**Electron affinity and ionisation energy of films with (010) faces that contain silicon**

Below are the electron affinity and ionisation energy of 9 films with (010) faces that contain silicon, all calculated in GPAW at the PBEsol level. Before these calculations, the structures were relaxed using PBE.

```
crystal          crystal structure    film  electron affinity (eV)  ionisation energy (eV)
SiGeO4(010)                 P2_1/c   8.7 Å                   5.619                     8.2
SiO2(010)                   Pna2_1  14.3 Å                   4.314                     8.1
SnSiO4(010)                   Cmmm  13.0 Å                   5.945                     7.3
Si2N2O(010)                 Cmc2_1   5.5 Å                   3.798                     6.4
Si2GeN4(010)                P2_1/m   7.5 Å                   4.920                     5.9
SiGe2Sn3C6(010)                 Cm  15.3 Å                   4.611                     5.1
Si4GeC(010)                     Cm   3.6 Å                   4.221                     5.1
ZrSiC2(010)                 Pmc2_1   6.2 Å                   3.658                     3.9
Sr2Si(010)                    Pnma  10.3 Å                   2.513                     2.6
```

At the extremes of electron affinity stand SnSiO4(010) with 5.945 eV and Sr2Si(010) with 2.513 eV. Where the electron affinity is larger, the ionisation energy tends to be higher too. The trend fails for SiGe2Sn3C6(010) against Si2N2O(010). With the larger electron affinity (4.611 eV against 3.798 eV), SiGe2Sn3C6(010) has the lower ionisation energy (5.1 eV against 6.4 eV). The 4 crystals that contain oxygen average 4.919 eV in electron affinity, the others 3.985 eV.